**Crystals that contain tellurium: calculated band gaps**

Here we give the band gaps for 8 crystals that contain tellurium. These are calculated values, obtained with r2SCAN+rVV10 in VASP. The atomic positions and cell shapes had already been relaxed with PBEsol, not with the method used for these calculations. The mean atomic mass depends only on the formula, so it is not a result of the calculations.

| crystal | mean atomic mass (u) | band gap (eV) |
|---|---|---|
| ErTlTe2 (R-3m) | 157 | 0.0 |
| NbAu3Te2S2 (Cmm2) | 125 | 0.0 |
| Cd3HgTe4 (R3m) | 131 | 0.6 |
| GeTeO4 (Cmmm) | 44 | 0.7 |
| Cd4Te3Se (Pm) | 114 | 0.9 |
| Zn2TeSe (P2) | 84 | 1.0 |
| AlGaAg2Te4 (I-4) | 103 | 1.1 |
| MgTe (wurtzite) | 76 | 3.1 |

Crystals with a larger band gap tend to have a lower mean atomic mass, though not without exceptions. AlGaAg2Te4 goes against the trend when set beside GeTeO4. Its band gap is larger, 1.1 eV against 0.7 eV, while its mean atomic mass is higher, 103 u against 44 u.